For this exercise, the band gap, minimum optical phonon frequency, maximum zone-centre phonon frequency without LO shift and density of 6 crystals of space group R-3c were calculated with PBEsol, using GPAW 26.7.0, and collected in the table below.

\begin{tabular}{lrrrr}
\hline
crystal & band gap (eV) & min. optical phonon at Γ (cm⁻¹) & max. phonon at Γ, no LO shift (cm⁻¹) & density (g/cm³) \\
\hline
Ga2S3 & 0.502 & 82.14 & 371.2 & 4.309 \\
ZrHgS3 & 0.647 & 23.12 & 385.1 & 5.828 \\
YAlS3 & 1.325 & -112.49 & 404.8 & 3.703 \\
Zr3N & 0.000 & 108.46 & 517.2 & 6.784 \\
Zr3C & 0.000 & 92.64 & 549.5 & 6.460 \\
CdSe3C & 0.223 & -54.78 & 783.7 & 5.282 \\
\hline
\end{tabular}

The table showed a tendency for the band gap to be smaller in crystals whose density was higher. One exception was ZrHgS3. Its density of 5.828 g/cm³ was higher than the 4.309 g/cm³ of Ga2S3, but its band gap of 0.647 eV was larger than the 0.502 eV of Ga2S3. Averaged over the 3 crystals that contain sulfur, the band gap was 0.825 eV. The remaining crystals averaged 0.074 eV.

A negative number in the phonon table did not mean a frequency below zero. It stood for an imaginary frequency, which told us that this form of the structure was not stable.